Table of transverse speed of sound and density of states near the Fermi level for crystals of space group P4/mmm

Calculated values of transverse speed of sound and density of states near the Fermi level are given below for 7 crystals of space group P4/mmm. All were obtained with PBE in GPAW.

```
crystal,transverse speed of sound (km/s),DOS within 0.2 eV of the Fermi level (states/eV per atom)
Ga2Co,2.73,0.45
CuPbPF,1.99,0.22
Nb2SiC,4.10,0.53
VMoC2,5.18,0.57
ZrNbC2,5.18,0.32
ZnPd,2.22,0.22
YPbPS,2.61,0.06
```

The transverse speed of sound and the density of states near the Fermi level tend to rise together, with a higher transverse speed of sound usually accompanied by a higher density of states near the Fermi level. One departure from this is found for ZrNbC2 compared with Nb2SiC. The transverse speed of sound is higher for ZrNbC2 (5.18 km/s against 4.10 km/s), but the density of states near the Fermi level is lower (0.32 states/eV per atom against 0.53 states/eV per atom). At the ends of the range of the density of states near the Fermi level stand VMoC2 (0.57 states/eV per atom) and YPbPS (0.06 states/eV per atom). The 3 crystals that contain carbon have a mean density of states near the Fermi level of 0.47 states/eV per atom, the others one of 0.24 states/eV per atom.